Crystals that contain antimony: elastic constant C12 and formation energy

Here are 8 crystals that contain antimony. We calculated their elastic constant C12 and formation energy with PET-OMat-S+D3(BJ), using UPET.

| crystal | structure | C12 (GPa) | formation energy (eV/atom) |
|---|---|---|---|
| NaLi5Sb2 | P3m1 | 14.05 | −0.61 |
| BiSbSeS2 | R3m | 28.08 | −0.39 |
| BiSbSe2S | R3m | 23.89 | −0.34 |
| Mg3Sb2 | P-3m1 | 43.67 | −0.34 |
| Al4SbAs3 | P-43m | 51.95 | −0.30 |
| In4SbP3 | P-43m | 44.23 | −0.11 |
| In4Sb3P | P-43m | 38.20 | −0.04 |
| B2SbAs | P3m1 | 58.07 | 0.25 |

Which crystal has the highest formation energy? That's B2SbAs, at 0.25 eV/atom. The lowest belongs to NaLi5Sb2, at −0.61 eV/atom. Now compare the elastic constant C12 with the formation energy. A higher elastic constant C12 mostly comes with a higher formation energy. Here's an exception. The elastic constant C12 of Al4SbAs3, 51.95 GPa, is higher than the 38.20 GPa of In4Sb3P. Even so, the formation energy of Al4SbAs3 is lower: −0.30 eV/atom, where In4Sb3P has −0.04 eV/atom.